We calculated the effective hole mass, effective electron mass and minimum direct gap for 6 crystals that contain indium with r2SCAN in GPAW, and the results are listed below. The crystal structures themselves come from an earlier relaxation with LDA, a separate method.

| crystal | hole mass (mₑ) | electron mass (mₑ) | minimum direct gap (eV) |
|---|---|---|---|
| Ga5InAs3P3 (P3m1) | 0.276 | 0.2 | 0.7 |
| In2AsP (Pmn2_1) | 0.119 | 0.1 | 0.7 |
| Al3In3As5P (P3m1) | 0.215 | 0.1 | 1.2 |
| InCdS2Cl (P2/m) | 0.939 | 0.2 | 1.4 |
| Al2In2As3P (Pm) | 0.394 | 0.2 | 1.4 |
| AlGa2InS6 (R3) | 0.628 | 0.1 | 1.9 |

We can split the table into two groups: 3 crystals that contain aluminium, with a mean minimum direct gap of 1.5 eV, and the rest, with a mean of 0.9 eV. There is a tendency here: a larger effective hole mass usually goes along with a larger minimum direct gap. The trend is not followed by Ga5InAs3P3 and Al3In3As5P. The effective hole mass of Ga5InAs3P3 is larger (0.276 mₑ, against 0.215 mₑ for Al3In3As5P), while the minimum direct gap of Ga5InAs3P3, at 0.7 eV, is smaller than the 1.2 eV of Al3In3As5P. One caution: these calculations can't show whether every crystal here can be made. Some are only known on paper.